### Maximum atomic spin moment, change in volume per atom and distance to the site's neighbours for a set of point defects in crystals that contain iron

We calculated the maximum atomic spin moment, change in volume per atom and distance to the site's neighbours of 9 point defects in crystals that contain iron with LDA. The runs were done in VASP. The table shows the results.

```
crystal	crystal structure	defect	max. spin moment of an atom (μB)	change in volume (%)	mean distance to neighbours (Å)
Fe2SiO4	spinel	Al-doped, cell of 28 atoms	3.6	0.960	1.77
InFeO3	P6_3/mmc	16.7% Cl	3.5	16.625	2.66
FeH2SO5	C2/c	F-doped, cell of 36 atoms	3.4	-4.118	1.26
FePt3	P4/mmm	Co-doped, cell of 32 atoms	3.0	-0.244	2.70
Fe2CoNi	P4/mmm	25% Li	2.5	-0.322	2.56
Fe3Si	Fm-3m	Ge-doped, cell of 32 atoms	2.3	0.673	2.40
Fe3Co	R-3m	20% Zn	2.2	0.591	2.43
BaYFeCuO5	P4mm	20% N	2.1	-1.041	1.69
Fe2CoNiB4	Pm	12.5% Al	0.6	6.900	2.21
```

The maximum atomic spin moment varies without a clear pattern as the distance to the site's neighbours changes. The 3 crystals that contain cobalt have a mean maximum atomic spin moment of 1.8 μB. The others have a mean of 3.0 μB.